Calculated minimum direct gaps of crystals that contain oxygen

The minimum direct gaps of 9 crystals that contain oxygen were computed at the WC level with FLEUR MaX-R8.1. The table below gives the results. Before these calculations, the structures were relaxed with PBEsol. Unlike the other columns, the mean atomic mass came from the formula rather than from the calculations.

| crystal | minimum direct gap (eV) | mean atomic mass (u) |
|---|---|---|
| MgSnO3 (cubic perovskite) | 2.1 | 38.20 |
| SiO2 (P3_121) | 6.1 | 20.03 |
| ZrSi2GeO8 (Cmm2) | 2.4 | 29.00 |
| SbO2 (C2/c) | 2.3 | 51.25 |
| ZnGeO3 (R3c) | 1.6 | 37.20 |
| Sr2HfSnO6 (I4/m) | 4.2 | 56.84 |
| La2O3 (P6/mmm) | 2.0 | 65.16 |
| HfO2 (P4_2/nmc) | 4.6 | 70.16 |
| Sr2ZrSnO6 (I4/m) | 4.1 | 48.12 |

No clear relation between the mean atomic mass and the minimum direct gap appeared in this table. SiO2 had the largest minimum direct gap, at 6.1 eV, and ZnGeO3 the smallest, at 1.6 eV.

Not all of these crystals are necessarily obtainable in practice, and some are purely hypothetical. Calculations of this kind did not settle that question.